Volume per atom and band gap for a set of crystals that contain magnesium

The table below lists the volume per atom and band gap of 14 crystals that contain magnesium, as calculated with PBEsol in VASP. The values of the mean atomic mass follow directly from the chemical formula and are not calculated results.

| crystal | structure | volume per atom (Å³) | band gap (eV) | mean atomic mass (u) |
|---|---|---|---|---|
| MgAl2O4 | Cmcm | 8.569 | 5.076 | 20.3 |
| Mg2Sn3O8 | C2/m | 12.510 | 2.332 | 41.0 |
| MgHfAl4N6 | Cm | 11.425 | 3.570 | 32.9 |
| Mg4TlSb | R-3m | 25.793 | 0.000 | 70.6 |
| Mg4Bi2Se | P4/mmm | 27.960 | 0.000 | 84.9 |
| GdMgNi4 | F-43m | 13.803 | 0.000 | 69.4 |
| LaMg2Pt9 | R-3m | 17.569 | 0.000 | 161.9 |
| MgNi4Si2Pb | P-6m2 | 13.621 | 0.000 | 65.3 |
| MgO2 | R-3m | 9.986 | 2.389 | 18.8 |
| LaMg4 | Fmmm | 26.940 | 0.000 | 47.2 |
| Mg2ZnHgS4 | P4mm | 18.015 | 0.000 | 55.4 |
| Mg4TeSe2S | Pmm2 | 26.805 | 1.717 | 51.9 |
| Mg3Ag5 | C222 | 17.306 | 0.000 | 76.5 |
| Mg2NF | R3m | 13.251 | 0.000 | 20.4 |

As a rule, the crystals with the larger volume per atom are also those with the higher mean atomic mass. An exception is found in LaMg4 and Mg3Ag5: LaMg4 has the larger volume per atom of the two (26.940 Å³ against 17.306 Å³), yet its mean atomic mass is lower than that of Mg3Ag5 (47.2 u against 76.5 u). Similarly, the tendency is not reproduced in the comparison of Mg4TeSe2S with GdMgNi4. Of the two, Mg4TeSe2S has the larger volume per atom (26.805 Å³, compared with 13.803 Å³ for GdMgNi4), while its mean atomic mass (51.9 u) is lower than that of GdMgNi4 (69.4 u). LaMg2Pt9 (volume per atom 17.569 Å³, mean atomic mass 161.9 u) and Mg3Ag5 (volume per atom 17.306 Å³, mean atomic mass 76.5 u) agree closely in the first property but not in the second. The 3 crystals that contain oxygen have a mean volume per atom of 10.355 Å³, the others one of 19.317 Å³. The volume per atom ranges from 8.569 Å³ for MgAl2O4 to 27.960 Å³ for Mg4Bi2Se.